# Band gap and effective electron mass calculated for crystals that contain germanium

Using VASP 6.6.1 with mBJ, we computed the band gap and effective electron mass of 13 crystals that contain germanium, and the table reports the results. Relaxation of the crystal structures had been carried out earlier, with r2SCAN.

| crystal | band gap (eV) | electron mass (mₑ) |
|---|---|---|
| Sc2SiGeO7 (Cm) | 5.8 | 3.024 |
| ZrHf2GeO8 (Cm) | 5.1 | 1.270 |
| ZrSi2GeO8 (P-1) | 4.2 | 0.780 |
| GeS2O6 (P2_1/c) | 5.2 | 0.683 |
| Zr2SiGeO8 (Pmmm) | 2.7 | 0.599 |
| Al2SiGeO7 (Cm) | 5.7 | 0.538 |
| Mg4SiGeO8 (P3m1) | 6.4 | 0.524 |
| ZnGe2SnO7 (C2) | 4.0 | 0.366 |
| TiGe2SnO6 (Fm-3m) | 2.9 | 0.356 |
| TlGeI3 (R3m) | 1.2 | 0.341 |
| SiGe2SnO8 (Cmmm) | 3.6 | 0.325 |
| Si10GeSn (Pm) | 0.8 | 0.294 |
| CdGeAs2 (I-42d) | 0.6 | 0.052 |

- The largest band gap in the table belongs to Mg4SiGeO8 (6.4 eV), and the smallest to CdGeAs2 (0.6 eV).
- The band gap and the effective electron mass broadly rise together: a larger band gap usually goes with a larger effective electron mass.
- An example that departs from the trend is Mg4SiGeO8. Its band gap of 6.4 eV lies above the 5.1 eV of ZrHf2GeO8, yet its effective electron mass is smaller: 0.524 mₑ against 1.270 mₑ.
- One more departure from the trend concerns Al2SiGeO7 and ZrSi2GeO8, where the crystal with the larger band gap, Al2SiGeO7 at 5.7 eV against 4.2 eV, does not have the expected effective electron mass: its value of 0.538 mₑ is smaller than the 0.780 mₑ found for ZrSi2GeO8.
- For Sc2SiGeO7 and Al2SiGeO7, the band gap is nearly the same, 5.8 eV and 5.7 eV, whereas the effective electron mass differs clearly, 3.024 mₑ compared with 0.538 mₑ.
- Averaged over the 10 crystals that contain oxygen, the band gap is 4.6 eV. For the remaining crystals, the average is 0.9 eV.